Crystals that contain antimony: density, Poisson's ratio and Debye temperature

We calculated the density, Poisson's ratio and Debye temperature of 20 crystals that contain antimony with PET-OMAD-S. The calculations used UPET 0.3.1. The table gives the results.

<table>
<tr><th>crystal</th><th>density (g/cm³)</th><th>Poisson's ratio</th><th>elastic Debye temperature (K)</th></tr>
<tr><td>K2LiSb (Cmcm)</td><td>2.50</td><td>0.26</td><td>185.83</td></tr>
<tr><td>Sr3Zn6Sb5As (P31m)</td><td>5.80</td><td>0.35</td><td>188.84</td></tr>
<tr><td>ZnSnSb2 (I-42d)</td><td>5.74</td><td>0.30</td><td>199.81</td></tr>
<tr><td>AlIn4Sb5 (Imm2)</td><td>5.45</td><td>0.28</td><td>202.29</td></tr>
<tr><td>In4BSb4As (R3m)</td><td>5.75</td><td>0.31</td><td>204.40</td></tr>
<tr><td>Ga3In4BSb8 (P3m1)</td><td>5.74</td><td>0.30</td><td>206.52</td></tr>
<tr><td>GaIn2Sb2As (Imm2)</td><td>5.65</td><td>0.30</td><td>207.83</td></tr>
<tr><td>AlIn3Sb4 (P-43m)</td><td>5.39</td><td>0.28</td><td>207.84</td></tr>
<tr><td>Mg4Ag3PdSb4 (P-43m)</td><td>6.38</td><td>0.36</td><td>215.33</td></tr>
<tr><td>Ca2MgCd3Sb4 (Cm)</td><td>5.56</td><td>0.28</td><td>216.81</td></tr>
<tr><td>GaIn3Sb2AsP (Pmm2)</td><td>5.46</td><td>0.30</td><td>222.63</td></tr>
<tr><td>In6SbAs5 (Cm)</td><td>5.61</td><td>0.29</td><td>224.95</td></tr>
<tr><td>GaInSbAs (Pmm2)</td><td>5.58</td><td>0.29</td><td>228.59</td></tr>
<tr><td>Ga3InSb3As (R3m)</td><td>5.58</td><td>0.28</td><td>233.24</td></tr>
<tr><td>Ga5InSbAs5 (P3m1)</td><td>5.40</td><td>0.27</td><td>274.17</td></tr>
<tr><td>Al2GaSb2As (P3m1)</td><td>4.57</td><td>0.27</td><td>280.73</td></tr>
<tr><td>AlGaSbAs (Pmm2)</td><td>4.73</td><td>0.26</td><td>292.47</td></tr>
<tr><td>Ti3Sb (Pm-3n)</td><td>6.45</td><td>0.35</td><td>307.31</td></tr>
<tr><td>Al2GaSbAs2 (I-4m2)</td><td>4.40</td><td>0.27</td><td>307.49</td></tr>
<tr><td>Ga5SbAsP3 (R3m)</td><td>4.79</td><td>0.27</td><td>325.58</td></tr>
</table>

The highest density in the table belongs to Ti3Sb (6.45 g/cm³). The lowest density belongs to K2LiSb (2.50 g/cm³). Density and Poisson's ratio mostly rise together. A higher density usually comes with a higher Poisson's ratio. Compare In6SbAs5 with GaIn3Sb2AsP. The density of In6SbAs5 is higher, at 5.61 g/cm³ against 5.46 g/cm³. But its Poisson's ratio is lower, at 0.29 against 0.30. Another exception involves AlGaSbAs and Al2GaSbAs2. AlGaSbAs has the higher density, with 4.73 g/cm³ compared with 4.40 g/cm³ for Al2GaSbAs2. Even so, its Poisson's ratio of 0.26 is lower than the 0.27 of Al2GaSbAs2.